### Crystals of space group C222 that contain silver and their lattice parameter b and lattice parameter c

We calculated the lattice parameter b and lattice parameter c of 6 crystals of space group C222 that contain silver with PBE, using VASP, and the results are collected in the table. The column for mean atomic mass is determined by the formula alone, not by the calculations.

```
crystal     b (Å)   c (Å)  mean atomic mass (u)
CuAg3Au8     9.79   9.001                163.58
In8CuAg3     9.73   9.762                108.81
La2Mn3Ag9   10.20  10.193                100.96
Al8NiAgIr2   8.52   8.525                 63.90
Al8Cu2AgPt   8.66   8.786                 53.82
Al8CuAg3     8.88   8.875                 50.25
```

No crystal in the table exceeds La2Mn3Ag9 in lattice parameter c, which reaches 10.193 Å there, and none falls below Al8NiAgIr2, at 8.525 Å. If we compare the lattice parameter c with the lattice parameter b, we find that the two rise together for the most part. In8CuAg3 does not fit this tendency: its lattice parameter c is larger than that of CuAg3Au8 (9.762 Å against 9.001 Å), yet its lattice parameter b is smaller (9.73 Å against 9.79 Å). Among the crystals, 3 contain aluminium. Their mean lattice parameter c is 8.729 Å, whereas that of the others is 9.652 Å.